Calculated defect formation energy and gap between filled and empty levels of point defects in crystals that contain germanium

The table below lists the defect formation energy and gap between filled and empty levels of 11 point defects in crystals that contain germanium, as calculated with PBEsol in VASP 6.6.1.

```
crystal     crystal structure                                                                        defect  defect formation energy (eV)  gap between filled and empty levels (eV)
Si3Ge2Sn                 P3m1                   Ge-on-Si antisite (next to 1 Ge and 3 Sn), cell of 24 atoms                        -0.070                                      0.00
Si7Ge                      Cm                             Ge-on-Si antisite (site 3 of 7), cell of 32 atoms                         0.047                                      0.46
Si4Ge5Sn                 Imm2                             Si-on-Ge antisite (site 2 of 5), cell of 30 atoms                         0.048                                      0.07
Si2Ge9Sn                 P3m1                             Sn-on-Ge antisite (site 5 of 9), cell of 36 atoms                         0.238                                      0.00
SrGe2               CdI2 type                                                  Ge vacancy, cell of 26 atoms                         1.273                                      0.00
TiPtGe                  I-4m2  Ti-on-Ge antisite, +0.8% biaxial strain in the (001) plane, cell of 24 atoms                         2.040                                      0.51
SiGe3                     R3m                                                  Si vacancy, cell of 27 atoms                         2.720                                      0.00
Si11Ge3                   R3m                                   Si vacancy (site 5 of 11), cell of 41 atoms                         3.041                                      0.00
Si3Ge                      Cm                                    Ge vacancy (site 3 of 3), cell of 23 atoms                         3.332                                      0.00
Si7Ge5                     Cm                                    Ge vacancy (site 2 of 5), cell of 35 atoms                         3.484                                      0.00
Si2Ge3SnN8               Imm2                                           Sn-on-Si antisite, cell of 28 atoms                         3.836                                      1.97
```

No consistent relation between the gap between filled and empty levels and the defect formation energy can be seen in these data. The highest defect formation energy in the table belongs to the Sn-on-Si antisite in Si2Ge3SnN8 (3.836 eV), the lowest to the Ge-on-Si antisite in Si3Ge2Sn (-0.070 eV).